**Crystals with the rock-salt structure compared by Fermi velocity and lattice parameter a**

The table lists the Fermi velocity and lattice parameter a of 12 crystals with the rock-salt structure, calculated with revPBE in GPAW.

```
crystal  mean Fermi velocity (×10⁵ m/s)   a (Å)
TaN                                 9.9  4.4335
ZrN                                 9.9  4.6010
NbC                                 8.0  4.4915
ScBi                                5.9  6.0713
NbN                                 8.6  4.4245
CoSi                                4.2  4.6968
PtH                                 7.1  4.2128
ScSb                                6.5  5.9221
VN                                  4.2  4.1495
NbP                                 6.6  5.0867
TaC                                 9.4  4.4932
YTe                                 7.5  6.1992
```

In this table, the Fermi velocity and the lattice parameter a show no clear relation. When one element moves down its group and the rest stays the same, the Fermi velocity increases each time: VN 4.2 ×10⁵ m/s, NbN 8.6 ×10⁵ m/s, TaN 9.9 ×10⁵ m/s.